We calculated the band gap and mean nearest-neighbour distance of 8 crystals that contain magnesium. The method was PBE, and the program was VASP 6.6.1. The results are in the table.

| crystal | band gap (eV) | mean nearest-neighbour distance (Å) |
|---|---|---|
| LaMg (CsCl type) | 0.000 | 3.434 |
| MgCd (P3m1) | 0.000 | 3.072 |
| La2Mg17 (P6_3/mmc) | 0.000 | 3.053 |
| MgScTlAg (F-43m) | 0.000 | 3.016 |
| Y4MgZnSe8 (F-43m) | 0.690 | 2.654 |
| MgZn3S4 (P3m1) | 2.180 | 2.369 |
| MgF2 (P4_2/mnm) | 6.852 | 2.010 |
| MgCdSiGeO6 (R3) | 2.818 | 1.895 |

The mean nearest-neighbour distance was largest for LaMg (3.434 Å) and smallest for MgCdSiGeO6 (1.895 Å). We saw a tendency in the table. Where the mean nearest-neighbour distance was larger, the band gap was mostly smaller. The tendency failed for MgF2 and MgCdSiGeO6. MgF2 had a larger mean nearest-neighbour distance (2.010 Å against 1.895 Å). But its band gap of 6.852 eV was larger than the 2.818 eV of MgCdSiGeO6.